What follows are the calculated elastic constant C44, shear modulus and longitudinal speed of sound of 6 crystals of three elements. The method was PET-OMat-S, and the program was UPET.

| crystal | C44 (GPa) | shear modulus (GPa) | longitudinal speed of sound (km/s) |
|---|---|---|---|
| MgZnTe2 (P-4m2) | 21.43 | 16 | 3.66 |
| ScGaAu (P6_3mc) | 36.92 | 40 | 4.00 |
| MgPt2W (P4/mmm) | 101.80 | 89 | 4.27 |
| Ta2SiN (P4/mmm) | 41.60 | 76 | 5.32 |
| Co10NiIr (P3m1) | 82.87 | 99 | 5.45 |
| TaNb4P5 (P-6m2) | 178.39 | 118 | 6.90 |

Look down the table, and a pattern appears. A higher longitudinal speed of sound generally goes with a higher shear modulus. Compare Ta2SiN with MgPt2W. The longitudinal speed of sound is 5.32 km/s for Ta2SiN and 4.27 km/s for MgPt2W. The shear modulus is 76 GPa for Ta2SiN and 89 GPa for MgPt2W. So Ta2SiN has the higher longitudinal speed of sound but the lower shear modulus. TaNb4P5 has the highest longitudinal speed of sound in the table. The lowest belongs to MgZnTe2.